The table lists the effective electron mass, minimum direct gap and effective hole mass of 6 crystals that contain oxygen, calculated with r2SCAN+D4 in VASP. The geometries come from an earlier relaxation with PBE. The column of mean atomic mass follows from the chemical formula and was not calculated.

| crystal | structure | mean atomic mass (u) | electron mass (mₑ) | minimum direct gap (eV) | hole mass (mₑ) |
|---|---|---|---|---|---|
| MgZnCd2O4 | P3m1 | 47.3 | 0.171 | 0.8 | 0.528 |
| MgZn6O7 | Imm2 | 37.8 | 0.210 | 1.3 | 0.639 |
| Na2Li2Se3O | P3m1 | 39.1 | 0.415 | 0.4 | 0.797 |
| SiSbAsO7 | P6_3 | 33.7 | 0.509 | 2.7 | 3.021 |
| Li3AsO4 | Pmn2_1 | 20.0 | 0.603 | 4.9 | 3.040 |
| Cu2O | Pn-3m | 47.7 | 0.900 | 0.7 | 0.493 |

The minimum direct gap and the mean atomic mass mostly move in opposite directions: crystals with a larger minimum direct gap usually show a lower mean atomic mass. Compare MgZnCd2O4 and Na2Li2Se3O: the first has the larger minimum direct gap, 0.8 eV against 0.4 eV, but its mean atomic mass is higher, 47.3 u against 39.1 u. The largest minimum direct gap in the table belongs to Li3AsO4, the smallest minimum direct gap to Na2Li2Se3O.